## Computed band gaps of selected crystals that contain silicon

Using Quantum ESPRESSO at the PBE+D3 level, we calculated the band gaps of 12 crystals that contain silicon. The values are listed below. The crystal structures had been relaxed with PBE+D3(BJ) before these calculations were carried out. The mean atomic mass is determined by the formula and does not depend on the calculations. Band gaps calculated with PBE+D3 are usually smaller than measured ones.

| crystal | structure | band gap (eV) | mean atomic mass (u) |
|---|---|---|---|
| SiS2 | CdI2 type | 1.339 | 30.7 |
| SiSe2 | Ibam | 1.465 | 62.0 |
| SiS2 | I-42d | 2.867 | 30.7 |
| SiS2 | Ibam | 2.613 | 30.7 |
| HgSiO3 | C2/m | 0.677 | 55.3 |
| SiTe2 | Ibam | 0.000 | 94.4 |
| ZnSiN2 | R3m | 0.737 | 30.4 |
| SiS2 | Pa-3 | 0.000 | 30.7 |
| ZnSiO3 | C2/m | 3.088 | 28.3 |
| ZnSiN2 | P-6m2 | 0.000 | 30.4 |
| SiS2 | P2_1/c | 2.910 | 30.7 |
| SiS2 | P6_3/mmc | 0.000 | 30.7 |

The mean atomic mass and the band gap do not appear to be related in any clear way for these crystals. A similar mean atomic mass does not imply a similar band gap. For SiS2 (Ibam) and ZnSiN2 (R3m) the mean atomic masses are 30.7 u and 30.4 u, whereas the band gaps are 2.613 eV and 0.737 eV. The series SiS2 (Ibam) 2.613 eV, SiSe2 1.465 eV, SiTe2 0.000 eV differs in one element only, taken successively down its group. Along it, the band gap falls each time.